Table: work function and surface energy of films with (100) faces

The following 11 films with (100) faces were calculated with LDA in Quantum ESPRESSO. The table gives their work function and surface energy.

| crystal | crystal structure | film | work function (eV) | surface energy (J/m²) |
|---|---|---|---|---|
| LaPd2As2(100) | I4/mmm | 8.5 Å | 4.2 | 1.31 |
| Nb2AsP(100) | Imm2 | 8.4 Å | 4.8 | 2.85 |
| Sn(100) | I4_1/amd | 14.5 Å | 4.3 | 0.59 |
| Al4CuPt(100) | I422 | 6.0 Å | 4.6 | 1.61 |
| SrAg2Sn2(100) | I4/mmm | 6.9 Å | 4.2 | 0.94 |
| Sc2InN3(100) | C2/m | 4.7 Å | 4.6 | 2.66 |
| NiPtGe2(100) | Pmn2_1 | 5.3 Å | 4.9 | 1.63 |
| LaNiBN(100) | P4/nmm | 5.6 Å | 3.2 | 1.93 |
| VO2(100) | rutile | 9.1 Å | 5.9 | 1.00 |
| Ru5Si3(100) | Pbam | 10.4 Å | 4.8 | 2.90 |
| Au(100) | I4/mmm | 5.1 Å | 5.2 | 1.55 |

VO2(100) shows the largest work function in the table (5.9 eV). The smallest work function belongs to LaNiBN(100) (3.2 eV). In this set, the work function does not follow the surface energy in any clear way.